Calculated formation energy, mean nearest-neighbour distance, shear modulus and bulk modulus for crystals that contain manganese

I calculated the formation energy, mean nearest-neighbour distance, shear modulus and bulk modulus of 10 crystals that contain manganese with PET-OMat-S, using UPET, and the values are collected in the table below.

| crystal | formation energy (eV/atom) | mean nearest-neighbour distance (Å) | shear modulus (GPa) | bulk modulus (GPa) |
|---|---|---|---|---|
| YMnGa (P4/nmm) | -0.33 | 2.7102 | 30.3 | 63 |
| NbMnAs2 (P-3m1) | -0.40 | 2.5330 | 71.2 | 102 |
| TaMn6Al3As3 (P-6m2) | -0.24 | 2.5409 | 92.5 | 127 |
| Mn2FeNi4Pt (Pmm2) | -0.14 | 2.5265 | 74.9 | 132 |
| MnZnBe4 (F-43m) | -0.08 | 2.2711 | 87.0 | 133 |
| MnFeP (P4/nmm) | -0.50 | 2.2495 | 89.8 | 157 |
| MnFeCo (Cmmm) | 0.04 | 2.4508 | 80.1 | 165 |
| Mn3CoNi8 (Pmmm) | -0.10 | 2.5062 | 88.3 | 172 |
| MnFe3Co2 (P-3m1) | 0.03 | 2.4358 | 90.8 | 205 |
| Mn3Fe6SiGe2 (Immm) | -0.21 | 2.4245 | 108.6 | 254 |

Of all the crystals here, Mn3Fe6SiGe2 has the highest shear modulus, 108.6 GPa, and YMnGa the lowest shear modulus, 30.3 GPa. As far as I can see, bulk modulus and shear modulus tend to rise together here. MnFeCo and TaMn6Al3As3 don't fit the trend. Although MnFeCo has the higher bulk modulus (165 GPa versus 127 GPa), its shear modulus is lower: 80.1 GPa against 92.5 GPa.